# Band gaps of crystals of three elements

The rows hold 8 crystals of three elements. Their band gaps are calculated values, obtained with PBEsol0 in PySCF. The structures were relaxed beforehand with PBEsol. Mean atomic masses follow from the formulas. They are not results of the calculations.

| crystal | structure | band gap (eV) | mean atomic mass (u) |
|---|---|---|---|
| Si3Ge2Sn | P3m1 | 1.253 | 58.04 |
| GaAlSb2 | P3m1 | 1.263 | 85.06 |
| GaAlAs2 | P3m1 | 1.998 | 61.64 |
| KCuTe | P6_3/mmc | 2.069 | 76.75 |
| GaAlP2 | P3m1 | 2.840 | 39.66 |
| Zn2SeS | P3m1 | 3.047 | 60.45 |
| GaAlN2 | P3m1 | 4.796 | 31.18 |
| Cs2IBr | Heusler | 5.836 | 118.16 |

Mean atomic mass and band gap show no clear relation in this table. Cs2IBr has the largest band gap in the table, 5.836 eV. Si3Ge2Sn has the smallest band gap, 1.253 eV.